The formation energy and mean nearest-neighbour distance shown for these 11 crystals of four elements come from PBE calculations run in VASP. Unlike the other columns, the mean atomic mass follows directly from the formula.

| crystal | structure | formation energy (eV/atom) | mean atomic mass (u) | mean nearest-neighbour distance (Å) |
|---|---|---|---|---|
| GaInAsN | Cm | 0.08 | 68.4 | 2.192 |
| NiAgAsI | R3m | 0.02 | 92.1 | 2.596 |
| ZrTi2Zn2Sn2 | Fmmm | -0.30 | 79.3 | 2.756 |
| Pt2Te2SeS | Pm | -0.35 | 126.1 | 2.567 |
| CaAlSiH | P3m1 | -0.40 | 24.0 | 2.093 |
| CoNi2PtSi8 | P4mm | -0.41 | 49.7 | 2.352 |
| Zn3CdTe2Se2 | Fmm2 | -0.55 | 90.2 | 2.576 |
| Rb4MoSe3S | R3m | -0.83 | 78.5 | 2.867 |
| Ba2SnPbO6 | Fm-3m | -1.92 | 69.7 | 2.279 |
| ZrTiS2O2 | Cmmm | -2.08 | 39.2 | 2.190 |
| LiHf2GaO6 | P4/mmm | -2.25 | 53.0 | 2.199 |

Of the crystals listed, Rb4MoSe3S has the largest mean nearest-neighbour distance, at 2.867 Å, and CaAlSiH the smallest, at 2.093 Å. A higher mean atomic mass mostly goes with a larger mean nearest-neighbour distance. One exception is Pt2Te2SeS. It has a higher mean atomic mass than Rb4MoSe3S, 126.1 u against 78.5 u, but a smaller mean nearest-neighbour distance, 2.567 Å against 2.867 Å.